**Band gap, transverse speed of sound and longitudinal speed of sound of crystals that contain germanium**

We used VASP with PBE to calculate the band gap, transverse speed of sound and longitudinal speed of sound of 10 crystals that contain germanium, and the table summarizes what came out.

<table>
<tr><th>crystal</th><th>band gap (eV)</th><th>transverse speed of sound (km/s)</th><th>longitudinal speed of sound (km/s)</th></tr>
<tr><td>Pd2SiGe (P4/mmm)</td><td>0.00</td><td>1.60</td><td>4.41</td></tr>
<tr><td>Pt4SiGe (Cmmm)</td><td>0.00</td><td>2.03</td><td>4.29</td></tr>
<tr><td>GeSe (R3m)</td><td>0.49</td><td>2.14</td><td>3.57</td></tr>
<tr><td>Ge3PbSe4 (Pm-3m)</td><td>0.00</td><td>2.43</td><td>4.08</td></tr>
<tr><td>CaMgGe (half-Heusler)</td><td>0.71</td><td>3.14</td><td>5.24</td></tr>
<tr><td>Mg6SiGe2 (Immm)</td><td>0.17</td><td>4.03</td><td>6.40</td></tr>
<tr><td>Si5Ge3 (P-43m)</td><td>0.53</td><td>4.09</td><td>6.70</td></tr>
<tr><td>Si7Ge (I-42m)</td><td>0.52</td><td>4.77</td><td>7.88</td></tr>
<tr><td>GeSiC2 (P-4m2)</td><td>1.50</td><td>6.01</td><td>9.50</td></tr>
<tr><td>GeSiC2 (I-42d)</td><td>1.55</td><td>6.03</td><td>9.50</td></tr>
</table>

On the whole, crystals with a higher longitudinal speed of sound also tend to have a higher transverse speed of sound, although the trend is not without exceptions. Pd2SiGe and GeSe go against this tendency: with a longitudinal speed of sound of 4.41 km/s, Pd2SiGe exceeds GeSe (3.57 km/s) in this respect, yet its transverse speed of sound, 1.60 km/s, is lower than that of GeSe, 2.14 km/s.